Listed below are 12 crystals that contain phosphorus with their mean nearest-neighbour distance, formation energy and density, as obtained from PBEsol calculations in GPAW 26.7.0.

| crystal | structure | mean nearest-neighbour distance (Å) | formation energy (eV/atom) | density (g/cm³) |
|---|---|---|---|---|
| Al4Sb2AsP | P3m1 | 2.5012 | -0.2507 | 3.76 |
| Ag6AsPSe8 | Pm | 2.4104 | -0.0439 | 6.06 |
| Cd4Ge4As7P | R3m | 2.4426 | 0.0400 | 5.33 |
| Al4AsP3 | Pm | 2.3798 | -0.5380 | 2.71 |
| Ni2GeP | P-6m2 | 2.3408 | -0.4216 | 7.14 |
| AlIn2P3 | P3m1 | 2.4489 | -0.3199 | 4.10 |
| In3SbP2 | Imm2 | 2.5849 | -0.1515 | 5.21 |
| PtP2 | C2/c | 2.2555 | -0.6223 | 8.60 |
| AlBPN | Pmc2_1 | 1.7747 | -0.6103 | 2.98 |
| Na3As2PI2 | Fmm2 | 2.7269 | -0.5089 | 3.28 |
| Na4P3C4N | Fmm2 | 1.8300 | 0.5271 | 1.67 |
| Cu3PS4 | Pmn2_1 | 2.1556 | -0.3311 | 4.30 |

Among the listed crystals, the formation energy of Na4P3C4N is highest and that of PtP2 is lowest, with 0.5271 eV/atom and -0.6223 eV/atom respectively. In this table, the mean nearest-neighbour distance does not follow the formation energy in any clear way. A similar formation energy does not imply a similar mean nearest-neighbour distance, as seen for PtP2 (-0.6223 eV/atom, 2.2555 Å) and AlBPN (-0.6103 eV/atom, 1.7747 Å). These calculations give no indication of whether every crystal listed can be made. Some of the crystals exist only on paper.